Data brief: distance to the site's neighbours and change in volume per atom of point defects in crystals that contain arsenic

Calculations with PBE in SIESTA 5.4.2 gave the distance to the site's neighbours and change in volume per atom of 9 point defects in crystals that contain arsenic, which are listed in the table.

\begin{tabular}{lrrrr}
\hline
crystal & crystal structure & defect & mean distance to neighbours (Å) & change in volume (\%) \\
\hline
In3SbAs2 & P3m1 & Si-doped, cell of 24 atoms & 2.617 & -2.30 \\
In6SbAs5 & P3m1 & 16.7\% Cd & 2.707 & -0.51 \\
Ca2Y2As2C & P-6m2 & 12.5\% Se & 3.018 & 0.06 \\
BaAgAs & P6\_3/mmc & Se-doped, cell of 24 atoms & 2.853 & 0.48 \\
GaIn2As3 & I-4m2 & 10\% Sn & 2.706 & 1.09 \\
Ga3Sb2As & P3m1 & Te-doped, cell of 24 atoms & 2.817 & 3.45 \\
In5AsP4 & R3m & 25\% S & 2.680 & 3.76 \\
LaZn2AlAs & P4/nmm & 25\% Cd & 2.691 & 4.04 \\
Ga2In3As5 & I-4m2 & 10\% Te & 2.919 & 4.22 \\
\hline
\end{tabular}

No clear relation between the change in volume per atom and the distance to the site's neighbours appeared in this table. For the 3 entries that contain antimony, the mean change in volume per atom came to 0.21 %. For the others it came to 2.27 %.